Calculated ionisation energy and band gap for films that contain oxygen

Calculations with PBE+D4, performed in CP2K 2026.2, provide the ionisation energy and band gap of the 11 films that contain oxygen tabulated below. Prior to these calculations, the structures had been relaxed with PBE.

<table>
<tr><th>crystal</th><th>crystal structure</th><th>film</th><th>ionisation energy (eV)</th><th>band gap (eV)</th></tr>
<tr><td>BaO(110)</td><td>rock salt</td><td>11.9 Å</td><td>2.7</td><td>1.615</td></tr>
<tr><td>Sr4As2O(100)</td><td>I4/mmm</td><td>4.9 Å</td><td>2.7</td><td>0.845</td></tr>
<tr><td>MgO(001)</td><td>rock salt</td><td>4.3 Å</td><td>5.2</td><td>3.398</td></tr>
<tr><td>NaAuO2(100)</td><td>C2/m</td><td>6.0 Å</td><td>5.7</td><td>1.078</td></tr>
<tr><td>ZnCdO2(11-20)</td><td>P3m1</td><td>6.9 Å</td><td>5.8</td><td>0.945</td></tr>
<tr><td>ZnO(10-10)</td><td>wurtzite</td><td>11.4 Å</td><td>5.9</td><td>0.937</td></tr>
<tr><td>LuInO3(100)</td><td>C2/m</td><td>17.5 Å</td><td>6.2</td><td>1.914</td></tr>
<tr><td>BiSbO4(010)</td><td>Cmmm</td><td>3.7 Å</td><td>6.4</td><td>0.724</td></tr>
<tr><td>AlGaO3(001)</td><td>C2/m</td><td>11.2 Å</td><td>7.1</td><td>1.297</td></tr>
<tr><td>Ga2O3(100)</td><td>C2/m</td><td>6.1 Å</td><td>7.1</td><td>2.027</td></tr>
<tr><td>TeO3(11-20)</td><td>R-3c</td><td>5.1 Å</td><td>8.7</td><td>0.777</td></tr>
</table>

The band gap ranges from 0.724 eV for BiSbO4(010) to 3.398 eV for MgO(001). No clear relation between ionisation energy and band gap can be seen in this table.